Computed formation energy and band gap of crystals that contain sodium

For 9 crystals that contain sodium we compute the formation energy and band gap with LDA in CP2K 2026.2. The table gives the values. We take the mean atomic mass directly from the formula, not from the calculations.

| crystal | structure | mean atomic mass (u) | formation energy (eV/atom) | band gap (eV) |
|---|---|---|---|---|
| Na2AlGaO4 | P-3m1 | 25.8 | -2.1322 | 1.4 |
| Na2ZnSnO4 | P-1 | 36.8 | -1.8397 | 2.0 |
| Na4I3F | Pm-3m | 61.5 | -1.6901 | 3.7 |
| NaYAsBr | R3m | 66.7 | -1.4745 | 2.1 |
| K5Na3S4 | P-43m | 32.7 | -1.1384 | 2.3 |
| NaYCdN2 | P-4m2 | 50.5 | -0.5188 | 0.0 |
| NaMgSb | P4/nmm | 56.4 | -0.5162 | 1.0 |
| Na6SiSe | P-6m2 | 30.6 | -0.2832 | 0.0 |
| NaGaSi | P4/nmm | 40.3 | -0.0274 | 0.0 |

The table shows a tendency for the formation energy to decrease as the band gap increases. A comparison of K5Na3S4 and Na2AlGaO4 runs against this tendency. K5Na3S4 has the larger band gap of the two (2.3 eV against 1.4 eV), while its formation energy (-1.1384 eV/atom) is higher than that of Na2AlGaO4 (-2.1322 eV/atom).

We do not establish here that all of these crystals can be made. Some of them exist only on paper.